All the values in the table below come from calculations, not measurements: PBEsol in the unnamed plane-wave code was used to work out the minimum optical phonon frequency, maximum zone-centre phonon frequency without LO shift and mean nearest-neighbour distance of 12 crystals that contain tin.

```
crystal    structure  min. optical phonon at Γ (cm⁻¹)  max. phonon at Γ, no LO shift (cm⁻¹)  mean nearest-neighbour distance (Å)
CdAg5Sn2        Pmm2                               50                                   159                                 2.93
AgAu2Sn       P4/mmm                               60                                   155                                 2.85
Pt7Sn          Fm-3m                               65                                   193                                 2.80
In2Ni3Sn       P-6m2                               78                                   253                                 2.60
Ni3Sn4          C2/m                               96                                   247                                 2.57
Si3Sn2          R-3m                               33                                   448                                 2.50
TiSnPb2O6        R3m                              -98                                   774                                 2.07
Zn2SnO4         Imma                               74                                   623                                 2.01
HfGeSn2O8         Pm                               44                                   780                                 1.98
TiSnO4         I-4m2                              102                                   760                                 1.98
Si3GeSnC3        R3m                               61                                   813                                 1.95
SnCO4             P2                               32                                  1328                                 1.53
```

The mean nearest-neighbour distance and the maximum zone-centre phonon frequency without LO shift tend to move in opposite directions in this table, although not without exception. Not every pair follows this. The maximum zone-centre phonon frequency without LO shift of CdAg5Sn2 (159 cm⁻¹) is higher than that of AgAu2Sn (155 cm⁻¹), even though CdAg5Sn2 has a larger mean nearest-neighbour distance, 2.93 Å against 2.85 Å. The largest mean nearest-neighbour distance in this table is that of CdAg5Sn2, 2.93 Å, while the smallest is that of SnCO4, 1.53 Å.

If you spot a negative frequency among the phonons below, do not treat it as an ordinary number. It marks an imaginary frequency, which shows that this arrangement of atoms is not stable.